This table lists 12 films that contain oxygen together with their ionisation energy, electron affinity and minimum direct gap, each computed with LDA as implemented in VASP. Prior to these calculations, all structures were relaxed using PBE.

| crystal | crystal structure | film | ionisation energy (eV) | electron affinity (eV) | minimum direct gap (eV) |
|---|---|---|---|---|---|
| InCuO2(11-20) | P6_3/mmc | 8.4 Å | 5.060 | 4.9 | 0.2 |
| CdPdO2(110) | Pmna | 7.0 Å | 5.610 | 5.3 | 0.5 |
| HfSiO4(110) | F-43m | 11.7 Å | 5.827 | 5.1 | 0.8 |
| ZnO(10-10) | wurtzite | 11.4 Å | 6.233 | 5.4 | 0.9 |
| TiO2(001) | – | 9 Å, O at the surface | 6.757 | 4.4 | 2.4 |
| SiO2(010) | Cc | 8.8 Å | 6.944 | 5.4 | 1.6 |
| ZnSnO3(0001) | R-3 | 4.8 Å | 7.125 | 4.8 | 2.3 |
| LaNbO4(001) | I4_1/a | 14.7 Å | 7.231 | 3.4 | 3.9 |
| NbVO5(010) | Cm | 5.6 Å | 7.489 | 5.5 | 2.1 |
| LiGeBO4(100) | I-4 | 11.4 Å | 7.523 | 4.2 | 3.4 |
| SiGeO4(010) | Cmmm | 9.3 Å | 7.882 | 6.1 | 1.8 |
| CO2(100) | P4_12_12 | 8.2 Å | 9.651 | 4.7 | 5.0 |

Of the crystals considered, CO2(100) has the highest ionisation energy, at 9.651 eV, whereas InCuO2(11-20) has the lowest, at 5.060 eV. On the whole, the data show a positive tendency, with a larger minimum direct gap mostly found alongside a higher ionisation energy. SiGeO4(010) and TiO2(001) run counter to this tendency. The ionisation energy of SiGeO4(010) (7.882 eV) exceeds that of TiO2(001) (6.757 eV), whereas the minimum direct gap of SiGeO4(010) (1.8 eV) is smaller than that of TiO2(001) (2.4 eV).